### Calculated bulk modulus, elastic constant C44, Debye temperature and product of resistivity and mean free path of elemental crystals

In the following table, 10 elemental crystals are compared by their bulk modulus, elastic constant C44, Debye temperature and product of resistivity and mean free path, as calculated with PBEsol in Quantum ESPRESSO.

<table>
<tr><th>crystal</th><th>structure</th><th>bulk modulus (GPa)</th><th>C44 (GPa)</th><th>elastic Debye temperature (K)</th><th>resistivity × mean free path (×10⁻¹⁶ Ω m²)</th></tr>
<tr><td>Ru</td><td>hcp</td><td>349</td><td>209.8</td><td>583.0</td><td>4.6</td></tr>
<tr><td>Co</td><td>hcp</td><td>242</td><td>110.6</td><td>545.9</td><td>6.1</td></tr>
<tr><td>Tc</td><td>hcp</td><td>329</td><td>147.4</td><td>502.1</td><td>4.8</td></tr>
<tr><td>Os</td><td>hcp</td><td>435</td><td>275.6</td><td>484.1</td><td>5.5</td></tr>
<tr><td>Ir</td><td>fcc</td><td>387</td><td>283.7</td><td>448.9</td><td>3.7</td></tr>
<tr><td>Re</td><td>hcp</td><td>394</td><td>171.8</td><td>404.8</td><td>5.8</td></tr>
<tr><td>Ti</td><td>hcp</td><td>120</td><td>41.8</td><td>402.7</td><td>11.4</td></tr>
<tr><td>Sc</td><td>hcp</td><td>57</td><td>32.5</td><td>380.8</td><td>8.7</td></tr>
<tr><td>Zr</td><td>hcp</td><td>99</td><td>22.5</td><td>257.0</td><td>12.5</td></tr>
<tr><td>Hf</td><td>hcp</td><td>115</td><td>52.7</td><td>242.0</td><td>13.5</td></tr>
</table>

A larger product of resistivity and mean free path tends to go with a lower elastic constant C44, although the relation is not strict. Compared with Sc, Hf has a larger product of resistivity and mean free path (13.5 ×10⁻¹⁶ Ω m² versus 8.7 ×10⁻¹⁶ Ω m²) but a higher elastic constant C44 (52.7 GPa versus 32.5 GPa), contrary to the general pattern. At 13.5 ×10⁻¹⁶ Ω m², Hf has the largest product of resistivity and mean free path in the table, and Ir, at 3.7 ×10⁻¹⁶ Ω m², has the smallest.